The table below lists the maximum atomic spin moments of 18 crystals that contain oxygen, calculated with r2SCAN in VASP 6.6.1. The crystal structures were relaxed beforehand with another method, PBE+U. Mean atomic masses were taken from the formulas, not from the calculations.

| crystal | structure | mean atomic mass (u) | max. spin moment of an atom (μB) |
|---|---|---|---|
| Na4Li2VO5 | Cmcm | 20 | 0.98 |
| SrMnB2O6 | R-3 | 26 | 2.94 |
| VMnOF5 | P3_1 | 27 | 4.51 |
| CdCoC2O6 | R-3 | 29 | 2.72 |
| LiFeNi2O4 | P-42_1m | 31 | 2.76 |
| Li2Mn3SbO8 | P31c | 31 | 3.76 |
| ScVGe2O7 | Cmme | 32 | 1.88 |
| CrFe5O8 | P2/m | 33 | 3.91 |
| BaNi2Si2O7 | Cmcm | 35 | 1.69 |
| ZnGaCoO4 | Imma | 37 | 0.00 |
| Cr7HgO12 | R-3 | 38 | 2.90 |
| Nb2MnInO8 | C2/c | 40 | 3.73 |
| Co4Sb2O9 | P-3c1 | 42 | 2.67 |
| Y2V3Ag2O10 | I4/mmm | 42 | 0.97 |
| MnIn2CoO6 | P2_1/c | 44 | 3.08 |
| Sr3VSnO7 | I4mm | 45 | 0.94 |
| Sr2LaNi3O7 | Pmm2 | 46 | 1.46 |
| Fe2Bi3O7 | Cc | 71 | 4.05 |

Start with the extremes: the maximum atomic spin moment is largest for VMnOF5, at 4.51 μB, and smallest for ZnGaCoO4, at 0.00 μB. The mean atomic mass does not follow the maximum atomic spin moment in any clear way here. The 5 crystals that contain manganese have a mean maximum atomic spin moment of 3.60 μB, the others one of 2.07 μB. Compare Na4Li2VO5 and Y2V3Ag2O10: the maximum atomic spin moment is almost equal (0.98 μB against 0.97 μB), while the mean atomic mass is 20 u against 42 u.